For 10 crystals of space group P6_3/mmc that contain tin, the density of states near the Fermi level and volume per atom listed here were calculated with r2SCAN, using the unnamed code. The mean atomic mass in the table is not a result of the calculations but follows from the formula.

\begin{tabular}{lrrr}
\hline
crystal & DOS within 0.2 eV of the Fermi level (states/eV per atom) & mean atomic mass (u) & volume per atom (Å³) \\
\hline
Cu3Sn & 0.25 & 77 & 14.047 \\
Au3Sn & 0.26 & 177 & 19.346 \\
Pt2Sn3 & 0.31 & 149 & 21.592 \\
Hf2SnC & 0.35 & 122 & 17.321 \\
Zr2SnC & 0.37 & 78 & 18.075 \\
Cu2Sn3 & 0.38 & 97 & 20.649 \\
Mg3Sn & 0.42 & 48 & 22.166 \\
Ti2SnC & 0.44 & 57 & 14.885 \\
Ti2Sn & 0.47 & 71 & 18.149 \\
V2SnC & 0.68 & 58 & 13.480 \\
\hline
\end{tabular}

Here the mean atomic mass and the volume per atom appear to vary independently of each other. Despite almost equal mean atomic masses, 77 u for Cu3Sn and 78 u for Zr2SnC, the two differ clearly in volume per atom: 14.047 Å³ against 18.075 Å³. The volume per atom ranges from 13.480 Å³ for V2SnC to 22.166 Å³ for Mg3Sn.